Results for crystals of space group R-3m that contain sulfur: minimum direct gap and mean nearest-neighbour distance

The following table holds the minimum direct gap and mean nearest-neighbour distance of 20 crystals of space group R-3m that contain sulfur. All values come from calculations with PBEsol in Quantum ESPRESSO 7.5.

| crystal | minimum direct gap (eV) | mean nearest-neighbour distance (Å) |
|---|---|---|
| ScAgS2 | 1.578 | 2.61 |
| CaMgS2 | 3.604 | 2.67 |
| PtSn3S8 | 0.954 | 2.46 |
| MgZnS2 | 2.315 | 2.23 |
| NaScS2 | 2.396 | 2.64 |
| Ca2TeS | 2.070 | 2.93 |
| Cs2HgS2O6 | 1.827 | 1.91 |
| Sr2TeS | 2.104 | 3.09 |
| Mg2TeS | 0.949 | 2.73 |
| Ba2SeS | 2.048 | 3.21 |
| CaPb3Se2S2 | 0.614 | 2.95 |
| SnPb4Te3S2 | 0.222 | 3.07 |
| TiSn3S8 | 0.463 | 2.50 |
| RbYS2 | 2.831 | 2.88 |
| RbScS2 | 2.451 | 2.75 |
| CdPbS2 | 1.058 | 2.78 |
| Cs2CdS2O6 | 3.479 | 1.90 |
| SrPb3Se2S2 | 0.695 | 3.00 |
| LiSbS2 | 0.894 | 2.69 |
| MgHgS2 | 2.059 | 2.38 |

Ba2SeS gives the largest mean nearest-neighbour distance, 3.21 Å. At the other end, Cs2CdS2O6 gives 1.90 Å. In this table the mean nearest-neighbour distance and the minimum direct gap show no clear relation. Going down the group in the series Mg2TeS 2.73 Å, Ca2TeS 2.93 Å, Sr2TeS 3.09 Å, we see the mean nearest-neighbour distance increase step by step.